For 12 crystals that contain germanium, the formation energy, density and volume per atom were calculated with PBEsol using VASP. The results are given in the table. The mean atomic mass is not a calculated result but follows directly from the chemical formula.

| crystal | structure | formation energy (eV/atom) | density (g/cm³) | volume per atom (Å³) | mean atomic mass (u) |
|---|---|---|---|---|---|
| Si5Ge4PbC2 | Cm | 0.34 | 4.948 | 18.52 | 55.18 |
| Si7Ge2Pb | R3m | 0.15 | 4.126 | 22.10 | 54.91 |
| Ge2SnTe3 | I4/mmm | −0.13 | 6.481 | 27.62 | 107.80 |
| ZnGeAsP | I2_12_12_1 | −0.16 | 4.819 | 21.01 | 60.98 |
| CoNiRuGe6 | P3m1 | −0.18 | 7.814 | 15.45 | 72.72 |
| Pd2Ru2SiGe | P-6m2 | −0.22 | 10.410 | 13.71 | 85.95 |
| Al3Mo3Si2Ge | C2 | −0.41 | 6.414 | 14.31 | 55.29 |
| Sc2GeTe2Se2 | C2 | −0.98 | 5.339 | 25.58 | 82.24 |
| HfGe2SnO6 | I4/m | −1.82 | 7.139 | 12.52 | 53.85 |
| HfWGe2O8 | Cmm2 | −2.19 | 8.161 | 10.78 | 52.97 |
| Hf2SiGeO8 | Pmmm | −2.79 | 7.583 | 10.69 | 48.81 |
| Sr3HfGeO7 | I4mm | −2.92 | 6.453 | 13.42 | 52.16 |

Crystals with a larger volume per atom tend to have a higher formation energy, although not without exception. Although the volume per atom of Sc2GeTe2Se2 (25.58 Å³) is larger than that of Si5Ge4PbC2 (18.52 Å³), the formation energy of Sc2GeTe2Se2 (−0.98 eV/atom) is lower than that of Si5Ge4PbC2 (0.34 eV/atom).